Each row gives the calculated distance to the site's neighbours and change in volume per atom of one of 8 point defects in crystals that contain silicon (PET-OMAD-S, UPET).

```
crystal     crystal structure   defect  mean distance to neighbours (Å)  change in volume (%)
HfTiMo2Si4               Pmm2   25% Ge                             2.86                 1.683
Mo3Si                   Pm-3n  8.33% W                             2.83                 0.212
TaSiAs                 P4/nmm   25% Zr                             2.73                 2.501
NiSi                     Pmmn   25% Al                             2.40                 1.509
NbWSiC                   Pmm2    25% N                             2.19                -0.577
SiGeO4                 P2_1/c   25% In                             2.06                 7.633
Si2GeC                  P-4m2  12.5% B                             2.04                 0.783
Si3GeSnC3                  Pm  8.33% B                             2.00                 0.876
```

SiGeO4 with 25% In has the largest change in volume per atom in the table, 7.633 %, and NbWSiC with 25% N the smallest, -0.577 %. Sorting by distance to the site's neighbours gives no clear order in change in volume per atom. SiGeO4 with 25% In and Si2GeC with 12.5% B have nearly the same distance to the site's neighbours (2.06 Å, 2.04 Å) but clearly different changes in volume per atom (7.633 %, 0.783 %). The 3 crystals that contain carbon have a mean change in volume per atom of 0.361 %, the others one of 2.708 %.